The outward shift of the neighbours and defect formation energy of 9 point defects in crystals that contain hafnium were calculated with MACE-MPA-0+D3(BJ), using MACE 0.3.16, and are collected in the table.

```
crystal     crystal structure                                               defect  mean outward shift of neighbours (Å)  defect formation energy (eV)
ZrHfGe2O8                 I-4            O vacancy (site 2 of 2), cell of 23 atoms                                 -0.33                          4.34
Zr2Hf3Se10              P-3m1           Hf vacancy (site 1 of 2), cell of 44 atoms                                 -0.17                          7.30
HfSnSe4                 P-3m1                         Sn vacancy, cell of 23 atoms                                 -0.03                          2.85
ZrHfSe3S                 P3m1                   Se-on-S antisite, cell of 24 atoms                                  0.01                          0.40
HfGeSn2O8                  Pm            O vacancy (site 2 of 8), cell of 23 atoms                                  0.06                          4.29
HfTiS4                     Pc                  Hf-on-Ti antisite, cell of 24 atoms                                  0.06                         -0.87
HfSnSe3S                 P3m1           Se vacancy (site 3 of 3), cell of 23 atoms                                  0.09                          3.29
ZrHfO4                   Cmmm                         Zr vacancy, cell of 23 atoms                                  0.15                         16.31
ZrHf2N4                  Cmcm  N vacancy (next to 3 Hf and 2 Zr), cell of 41 atoms                                  0.16                          2.34
```

- Across this table, the defect formation energy gives no clear guide to the outward shift of the neighbours.
- Splitting the table, the 3 crystals that contain oxygen average 8.31 eV in defect formation energy, while the others average 2.55 eV.
- The defect formation energy hardly differs between the O vacancy in ZrHfGe2O8 and the O vacancy in HfGeSn2O8 (4.34 eV, 4.29 eV), while the outward shift of the neighbours does: -0.33 Å against 0.06 Å.
- Of all the entries, the Zr vacancy in ZrHfO4 has the highest defect formation energy, at 16.31 eV. The lowest is that of the Hf-on-Ti antisite in HfTiS4, at -0.87 eV.